# Gap between filled and empty levels and maximum atomic spin moment of point defects in crystals that contain silicon

For each of 7 point defects in crystals that contain silicon, the table gives gap between filled and empty levels and maximum atomic spin moment. These are PBEsol results obtained with VASP 6.6.1.

\begin{tabular}{lrrrr}
\hline
crystal & crystal structure & defect & gap between filled and empty levels (eV) & max. spin moment of an atom (μB) \\
\hline
MnSi2O5 & C2/c & Al-doped, cell of 32 atoms & 0.00 & 4.4 \\
HfSiO4 & I4\_1/amd & 25\% V & 0.45 & 1.0 \\
Si2N2O & Cmc2\_1 & far pair of Nb dopants, cell of 40 atoms & 0.24 & 0.7 \\
TiSiO4 & C2 & 4.17\% N & 0.40 & 0.5 \\
SrSi6N8 & Imm2 & C-doped, cell of 30 atoms & 0.00 & 0.3 \\
SiO2 & P4\_12\_12 & 12.5\% Sb & 0.59 & 0.2 \\
CdSi2SnO7 & C2 & Bi-doped, cell of 33 atoms & 0.00 & 0.2 \\
\hline
\end{tabular}

For these crystals, gap between filled and empty levels and maximum atomic spin moment are not related in any evident way.